The table lists volume per atom, density of states near the Fermi level and lattice parameter c for 10 crystals of the NiAs type, calculated with r2SCAN+rVV10 in VASP 6.6.1.

```
crystal,volume per atom (Å³),DOS within 0.2 eV of the Fermi level (states/eV per atom),c (Å)
TaN,10.750,0.237,5.896
TaP,15.628,0.351,6.679
GeTe,26.887,0.141,7.272
NiTe,18.066,0.589,5.271
NbN,11.027,0.294,5.885
NiSe,15.064,0.619,5.239
NiBi,19.054,0.595,5.225
NiS,13.032,0.635,5.199
VN,8.597,0.497,5.271
SnSe,27.001,0.170,7.506
```

Where the lattice parameter c is larger, the density of states near the Fermi level is usually lower. Counterexample: TaP, lattice parameter c 6.679 Å, density of states near the Fermi level 0.351 states/eV per atom, against TaN, lattice parameter c 5.896 Å, density of states near the Fermi level 0.237 states/eV per atom. The lattice parameter c is larger for TaP, the density of states near the Fermi level higher. For the remaining entries the mean density of states near the Fermi level is 0.282 states/eV per atom, against 0.609 states/eV per atom for the 4 that contain nickel. Of all entries, NiS reaches the highest density of states near the Fermi level (0.635 states/eV per atom), while GeTe has the lowest (0.141 states/eV per atom).